# Table of elastic constant C44 and volume per atom for crystals that contain molybdenum

Calculated quantities: elastic constant C44 and volume per atom. Set: 7 crystals that contain molybdenum. Method: PET-OMAD-S. Program: UPET 0.3.1.

```
crystal	C44 (GPa)	volume per atom (Å³)
Li2HfMoO6 (R3)	69	10.533
WMoC (P3m1)	107	12.318
Ba2TiMoO6 (P4/mmm)	95	12.756
ReMoO6 (P4mm)	67	13.392
CuRuMo2 (P4mm)	47	13.940
VMo (CsCl type)	33	13.996
Ta5W4Mo (P4/mmm)	56	16.480
```

On the whole, elastic constant C44 decreases as volume per atom increases. Entries with a larger volume per atom mostly show a lower elastic constant C44. Compare WMoC (volume per atom 12.318 Å³, elastic constant C44 107 GPa) with Li2HfMoO6 (volume per atom 10.533 Å³, elastic constant C44 69 GPa). Here the crystal with the larger volume per atom has the higher elastic constant C44.